Listed below are the calculated volume per atom, Young's modulus, bulk modulus and Poisson's ratio of 15 crystals of four elements. All values come from PET-OMat-S+D3(BJ) calculations carried out in UPET 0.3.1.

| crystal | structure | volume per atom (Å³) | Young's modulus (GPa) | bulk modulus (GPa) | Poisson's ratio |
|---|---|---|---|---|---|
| Sc6AlInN8 | Pmmm | 11.09 | 346.61 | 204.0 | 0.2168 |
| SrAlGeH | P3m1 | 18.76 | 103.52 | 52.7 | 0.1729 |
| LaNbN2Cl2 | R3m | 18.89 | 39.42 | 45.9 | 0.3569 |
| Al2GaAsP2 | I-4m2 | 21.04 | 113.92 | 80.6 | 0.2645 |
| Al2Ga4As3P3 | P3m1 | 21.52 | 107.49 | 74.4 | 0.2593 |
| Zn3CdSeS3 | R3m | 21.58 | 70.70 | 67.8 | 0.3262 |
| ZnAlCuSe3 | Cm | 21.79 | 71.42 | 67.7 | 0.3242 |
| AlGa2SbP2 | Cm | 22.71 | 101.61 | 70.2 | 0.2588 |
| Al4TeSeS2 | P3m1 | 24.12 | 44.24 | 30.4 | 0.2577 |
| BiSbS2Br2 | Pmn2_1 | 26.51 | 35.45 | 24.7 | 0.2611 |
| Sb4S4I3Br | Pm | 28.23 | 30.97 | 21.8 | 0.2631 |
| Mg3Zn3Te5S | P3m1 | 28.67 | 43.27 | 45.5 | 0.3415 |
| Cs2NaYCl6 | Fm-3m | 30.83 | 27.66 | 20.2 | 0.2720 |
| Al3GaIn2Sb6 | C2 | 30.89 | 61.83 | 47.5 | 0.2830 |
| In6Te3Se2S | Cm | 31.77 | 31.79 | 26.5 | 0.2999 |

The table shows a tendency for the Young's modulus to be lower in crystals whose volume per atom is larger. One exception concerns AlGa2SbP2 and LaNbN2Cl2. The volume per atom is larger for AlGa2SbP2 (22.71 Å³) than for LaNbN2Cl2 (18.89 Å³), while the Young's modulus of AlGa2SbP2, at 101.61 GPa, is higher than that of LaNbN2Cl2, at 39.42 GPa. The volume per atom ranges from 11.09 Å³ for Sc6AlInN8 to 31.77 Å³ for In6Te3Se2S.